**Calculated density of states near the Fermi level and work function for films with (11-20) faces**

I ran vdW-DF-cx calculations in SIESTA on 8 films with (11-20) faces, and the table below collects their density of states near the Fermi level and work function. I used structures that had already been relaxed with PBEsol.

```
crystal           crystal structure   film  DOS within 0.2 eV of the Fermi level (states/eV per atom)  work function (eV)
Ga2BiAs(11-20)                  R3m  6.4 Å                                                        0.1                 4.4
AlAuTe2(11-20)                  R3m  6.7 Å                                                        0.3                 4.7
InAg(11-20)                 WC type  7.9 Å                                                        0.3                 4.0
Mn2ZnO6(11-20)                P-31m  9.6 Å                                                        0.4                 6.4
Al3Ni(11-20)                   R-3m  8.4 Å                                                        0.4                 4.0
HfWN2(11-20)                  P-6m2  8.8 Å                                                        0.5                 3.9
Ti2SeS(11-20)                 P-6m2  8.2 Å                                                        0.8                 3.6
TiNb4AlC2(11-20)              P-6m2  6.1 Å                                                        0.9                 3.1
```

For density of states near the Fermi level, the range runs from 0.1 states/eV per atom for Ga2BiAs(11-20) up to 0.9 states/eV per atom for TiNb4AlC2(11-20). Crystals with a larger work function mostly have a lower density of states near the Fermi level, though not in every case. I note an exception in Mn2ZnO6(11-20) and Ga2BiAs(11-20). The work function is 6.4 eV for Mn2ZnO6(11-20) and 4.4 eV for Ga2BiAs(11-20), and the density of states near the Fermi level is 0.4 states/eV per atom and 0.1 states/eV per atom, so the density of states near the Fermi level of Mn2ZnO6(11-20) is higher.